Crystals of three elements: degree of spin polarisation near the Fermi level, density of states near the Fermi level, net spin moment per atom and formation energy

I used VASP 6.6.1 with r2SCAN to calculate the degree of spin polarisation near the Fermi level, density of states near the Fermi level, net spin moment per atom and formation energy of 7 crystals of three elements, and the table lists the results.

<table>
<tr><th>crystal</th><th>structure</th><th>degree of spin polarisation (%)</th><th>DOS within 0.2 eV of the Fermi level (states/eV per atom)</th><th>net moment per atom (μB)</th><th>formation energy (eV/atom)</th></tr>
<tr><td>TiTaO4</td><td>I-4m2</td><td>82.6</td><td>0.4</td><td>0.136</td><td>−3.13</td></tr>
<tr><td>VPb2O4</td><td>I4/mmm</td><td>99.8</td><td>0.2</td><td>0.143</td><td>−1.82</td></tr>
<tr><td>Ce2CuO4</td><td>I4/mmm</td><td>86.7</td><td>0.5</td><td>0.203</td><td>−3.01</td></tr>
<tr><td>Fe3SeO6</td><td>R3</td><td>12.6</td><td>0.9</td><td>0.443</td><td>−1.19</td></tr>
<tr><td>SrNiO2</td><td>Cmcm</td><td>97.7</td><td>0.4</td><td>0.500</td><td>−1.93</td></tr>
<tr><td>Hf3Cr3C4</td><td>P3m1</td><td>11.1</td><td>0.2</td><td>0.670</td><td>−0.42</td></tr>
<tr><td>Co3Ni3Ir</td><td>R3m</td><td>66.9</td><td>1.1</td><td>1.190</td><td>0.06</td></tr>
</table>

Where one crystal has a larger net spin moment per atom than another, its formation energy is in most cases higher too. The tendency does not hold for Ce2CuO4 and VPb2O4. The net spin moment per atom is 0.203 μB for Ce2CuO4 and 0.143 μB for VPb2O4, so it is larger for Ce2CuO4, whereas the formation energy of Ce2CuO4 (−3.01 eV/atom) is lower than that of VPb2O4 (−1.82 eV/atom). The net spin moment per atom is largest for Co3Ni3Ir and smallest for TiTaO4, with values of 1.190 μB and 0.136 μB.